### Calculated values of formation energy, basal-plane Drude plasma energy, mean nearest-neighbour distance and product of resistivity and mean free path across crystals that contain palladium

For 8 crystals that contain palladium, we report the formation energy, basal-plane Drude plasma energy, mean nearest-neighbour distance and product of resistivity and mean free path as obtained from calculations with r2SCAN, run in the unnamed code.

| crystal | structure | formation energy (eV/atom) | basal-plane Drude plasma energy (eV) | mean nearest-neighbour distance (Å) | resistivity × mean free path (×10⁻¹⁶ Ω m²) |
|---|---|---|---|---|---|
| PdPt | R-3m | -0.05 | 7.911 | 2.76 | 4.5 |
| CuPd | R-3m | -0.09 | 7.004 | 2.63 | 8.4 |
| AgPd | R-3m | -0.08 | 6.601 | 2.82 | 9.5 |
| Au2Pd | I4/mmm | -0.09 | 6.328 | 2.80 | 11.6 |
| AuPd | R-3m | -0.07 | 6.135 | 2.83 | 9.6 |
| AlCuPd2 | I4/mmm | -0.65 | 6.093 | 2.62 | 10.5 |
| TaPd | P4/nmm | -0.38 | 5.448 | 2.69 | 12.1 |
| InPd5 | P-62m | -0.34 | 5.146 | 2.79 | 10.8 |

Looking at the product of resistivity and mean free path and the basal-plane Drude plasma energy side by side, one tends to fall as the other rises: a larger product of resistivity and mean free path mostly comes with a lower basal-plane Drude plasma energy. Set against AlCuPd2, Au2Pd breaks the pattern: with 11.6 ×10⁻¹⁶ Ω m² its product of resistivity and mean free path is larger than the 10.5 ×10⁻¹⁶ Ω m² of AlCuPd2, but with 6.328 eV its basal-plane Drude plasma energy is higher than the 6.093 eV of AlCuPd2. In the series CuPd 7.004 eV, AgPd 6.601 eV, AuPd 6.135 eV, where only one element changes as it moves down its group, the basal-plane Drude plasma energy falls at every step.